Defect formation energy and maximum shift of a host atom for a set of point defects in crystals that contain aluminium

Here we list defect formation energy and maximum shift of a host atom for 13 point defects in crystals that contain aluminium. The calculations used PET-MAD-S 1.6 and were run in UPET 0.3.1.

```
crystal      crystal structure                                                                 defect  defect formation energy (eV)  max. shift of a host atom (Å)
AlCo                 CsCl type                                           Al vacancy, cell of 31 atoms                          3.33                          0.052
AlIr                 CsCl type                                    Ir-on-Al antisite, cell of 32 atoms                          5.63                          0.061
Ti2AlCu                   Pmmm                                    Ti-on-Cu antisite, cell of 32 atoms                          0.63                          0.063
Al2RhIr                 P4/mmm                                           Al vacancy, cell of 31 atoms                          2.55                          0.066
Ti2NbAlC2                 P3m1                             Ti vacancy (site 1 of 4), cell of 47 atoms                          4.83                          0.074
Al5Co2                P6_3/mmc                            Co vacancy (12-fold site), cell of 27 atoms                          0.77                          0.083
ThAl8Pd4                I4/mmm                            Al vacancy (10-fold site), cell of 25 atoms                          1.66                          0.109
Al3Ga2In2P7              I-4m2                                    In-on-Ga antisite, cell of 28 atoms                          0.37                          0.142
ScAlN2                    C2/m  Al vacancy, +1% biaxial strain in the (11-20) plane, cell of 35 atoms                          8.55                          0.170
AlGa2Sb2As                  Cm                   Ga vacancy (next to 1 As and 3 Sb), cell of 35 atoms                          2.64                          0.337
Al2Cu3Ru3                 R-3m                                    Ru-on-Al antisite, cell of 32 atoms                          1.34                          0.349
AlAgSb4O12                P2/m                             Sb vacancy (site 2 of 2), cell of 35 atoms                          8.50                          0.386
Al2Ga4Sb3P3              P-4m2                             Ga vacancy (site 2 of 2), cell of 23 atoms                          2.72                          0.827
```

The Ga vacancy in Al2Ga4Sb3P3 has the largest maximum shift of a host atom in the table, 0.827 Å. The Al vacancy in AlCo has the smallest maximum shift of a host atom, 0.052 Å. In this table, the defect formation energy says little about the maximum shift of a host atom. Of the crystals listed, 3 contain antimony. On average their maximum shift of a host atom is 0.517 Å. The other crystals average 0.117 Å. The defects listed have no charge. Their energies use the pure elements as the source and sink of atoms.